For 12 crystals of the NiAs type, the density and lattice parameter a were calculated with PBE using VASP 6.6.1, and the results are given in the table. No calculation is required for the mean atomic mass, which is determined by the formula.

```
crystal,density (g/cm³),a (Å),mean atomic mass (u)
InSb,6.7,4.263,118.29
NiSb,8.5,3.970,90.23
CuS,5.3,3.598,47.80
MgTe,4.7,4.232,75.95
LaY,5.4,3.680,113.91
SnBi,8.3,4.402,163.84
AlIr,11.4,3.526,109.60
PdS,7.0,3.636,69.24
TiSi,3.7,3.472,37.98
WSb,11.6,4.404,152.80
FeO,6.0,2.903,35.92
MnBi,9.5,4.314,131.96
```

- The lattice parameter a is largest for WSb (4.404 Å) and smallest for FeO (2.903 Å).
- In most cases, the mean atomic mass is higher where the lattice parameter a is larger.
- One deviation is seen for MgTe compared with LaY: the lattice parameter a is larger for MgTe (4.232 Å) than for LaY (3.680 Å), whereas the mean atomic mass of MgTe (75.95 u) is lower than that of LaY (113.91 u).
- In the comparison of PdS with AlIr, a similar deviation is observed. The larger lattice parameter a is found for PdS, with 3.636 Å against 3.526 Å, while the mean atomic mass of PdS, 69.24 u, is lower than the 109.60 u calculated for AlIr.